For 7 crystals that contain silicon, the table shows the band gaps. These were obtained from HSE06 calculations in PySCF 2.15.1. Before these calculations, the structures were relaxed with PBE. Unlike the other columns, the mean atomic mass comes from the formula alone.

| crystal | structure | mean atomic mass (u) | band gap (eV) |
|---|---|---|---|
| SiSn7 | P-43m | 107.4 | 0.0 |
| Si5Sn3 | Pm | 62.1 | 0.6 |
| SiGe3 | P-3m1 | 61.5 | 0.7 |
| Si7Sn | P-43m | 39.4 | 0.9 |
| SiC | Imm2 | 20.0 | 1.2 |
| Si2Ge | P3m1 | 42.9 | 1.3 |
| TiSiO4 | F-43m | 23.3 | 5.5 |

At the top of the range in band gap stands TiSiO4, with 5.5 eV. At the bottom stands SiSn7, with 0.0 eV. As a tendency, the mean atomic mass is lower in crystals whose band gap is larger. This does not hold for every pair. Compare Si2Ge with Si7Sn. The band gap is larger for Si2Ge (1.3 eV) than for Si7Sn (0.9 eV). Still, the mean atomic mass of Si2Ge is higher, at 42.9 u against 39.4 u.